For 7 films that contain phosphorus, the table lists the surface energy and electron affinity as computed with PBEsol. I ran all calculations in GPAW 26.7.0.

```
crystal          crystal structure    film  surface energy (J/m²)  electron affinity (eV)
Al2AsP(11-20)                  R3m  17.8 Å                  0.886                     4.6
In3As2P(100)                 I-4m2   6.4 Å                  0.636                     4.6
In2SbP(11-20)                  R3m   4.4 Å                  0.405                     3.6
CaCdGeP2(11-20)             P6_3mc   4.0 Å                  0.635                     3.9
Al3AsP2(100)                  Imm2   3.9 Å                  0.757                     3.8
AlP(10-10)                wurtzite   6.7 Å                  0.855                     4.0
In4AsP3(010)                    Cm   4.2 Å                  0.512                     3.6
```

In terms of surface energy, Al2AsP(11-20) (0.886 J/m²) and In2SbP(11-20) (0.405 J/m²) mark the two ends of the set. In general, the electron affinity is larger where the surface energy is higher, although the trend is not strict. An exception is found for AlP(10-10) and In3As2P(100): the surface energy of AlP(10-10) is higher (0.855 J/m² against 0.636 J/m²), yet its electron affinity is smaller (4.0 eV against 4.6 eV). Among the crystals, 3 contain aluminium. Their mean surface energy is 0.833 J/m², compared with 0.547 J/m² for the others.